The minimum direct gaps of crystals that contain germanium, calculated

Calculated values of minimum direct gaps follow for 8 crystals that contain germanium. Method: HSE06. Program: VASP. Before these calculations, each structure was relaxed using r2SCAN+rVV10. The column of mean atomic mass needs no calculation, only the formula.

<table>
<tr><th>crystal</th><th>structure</th><th>minimum direct gap (eV)</th><th>mean atomic mass (u)</th></tr>
<tr><td>GeSe</td><td>Pnma</td><td>1.4</td><td>76</td></tr>
<tr><td>Ge2Sb4Te7Se</td><td>Pm</td><td>0.4</td><td>115</td></tr>
<tr><td>Ge2SeS</td><td>Pmn2_1</td><td>1.7</td><td>64</td></tr>
<tr><td>GeTe</td><td>Pnma</td><td>0.7</td><td>100</td></tr>
<tr><td>Ge5Sn3Se8</td><td>P1</td><td>1.5</td><td>84</td></tr>
<tr><td>Sc2Ge2O5</td><td>P-3m1</td><td>1.6</td><td>35</td></tr>
<tr><td>GeBi2Se4</td><td>R3m</td><td>0.5</td><td>115</td></tr>
<tr><td>Ge3Sb2Te4Se2</td><td>R3m</td><td>0.4</td><td>103</td></tr>
</table>

Mean minimum direct gap: 0.5 eV for the 3 crystals that contain tellurium, 1.3 eV for the rest. On the whole, the mean atomic mass is lower where the minimum direct gap is larger. One exception: GeBi2Se4 has a larger minimum direct gap than Ge3Sb2Te4Se2, 0.5 eV against 0.4 eV, but a higher mean atomic mass, 115 u against 103 u.